Each row holds one of 10 crystals of four elements, with its maximum zone-centre phonon frequency without LO shift and mean nearest-neighbour distance as calculated by SevenNet-0 in SevenNet.

```json
[
  {"crystal": "KScZr2O6", "structure": "Pmm2", "max. phonon at Γ, no LO shift (cm⁻¹)": 711.82, "mean nearest-neighbour distance (Å)": 2.1129},
  {"crystal": "Ag2Au2SeO", "structure": "Amm2", "max. phonon at Γ, no LO shift (cm⁻¹)": 486.93, "mean nearest-neighbour distance (Å)": 2.2599},
  {"crystal": "ZrHfSiO6", "structure": "P3m1", "max. phonon at Γ, no LO shift (cm⁻¹)": 739.90, "mean nearest-neighbour distance (Å)": 2.0025},
  {"crystal": "NaLaZr2O6", "structure": "Imm2", "max. phonon at Γ, no LO shift (cm⁻¹)": 747.61, "mean nearest-neighbour distance (Å)": 2.1695},
  {"crystal": "MgCuNF", "structure": "P3m1", "max. phonon at Γ, no LO shift (cm⁻¹)": 736.78, "mean nearest-neighbour distance (Å)": 1.8960},
  {"crystal": "YScGa6N8", "structure": "C2/m", "max. phonon at Γ, no LO shift (cm⁻¹)": 671.46, "mean nearest-neighbour distance (Å)": 2.1020},
  {"crystal": "Fe3Co4Ni4Pt", "structure": "Pmm2", "max. phonon at Γ, no LO shift (cm⁻¹)": 249.38, "mean nearest-neighbour distance (Å)": 2.4809},
  {"crystal": "ScGaInN3", "structure": "P3m1", "max. phonon at Γ, no LO shift (cm⁻¹)": 547.22, "mean nearest-neighbour distance (Å)": 2.2217},
  {"crystal": "Y2AlNiO6", "structure": "R-3", "max. phonon at Γ, no LO shift (cm⁻¹)": 592.03, "mean nearest-neighbour distance (Å)": 1.9807},
  {"crystal": "YAg2AuCl6", "structure": "Fm-3m", "max. phonon at Γ, no LO shift (cm⁻¹)": 307.49, "mean nearest-neighbour distance (Å)": 2.8412}
]
```

YAg2AuCl6 has the largest mean nearest-neighbour distance in the table, at 2.8412 Å, and MgCuNF has the smallest, at 1.8960 Å. A larger mean nearest-neighbour distance generally goes with a lower maximum zone-centre phonon frequency without LO shift in this table. Compare NaLaZr2O6 with Y2AlNiO6: NaLaZr2O6 has a larger mean nearest-neighbour distance (2.1695 Å against 1.9807 Å), and still its maximum zone-centre phonon frequency without LO shift is higher (747.61 cm⁻¹ against 592.03 cm⁻¹).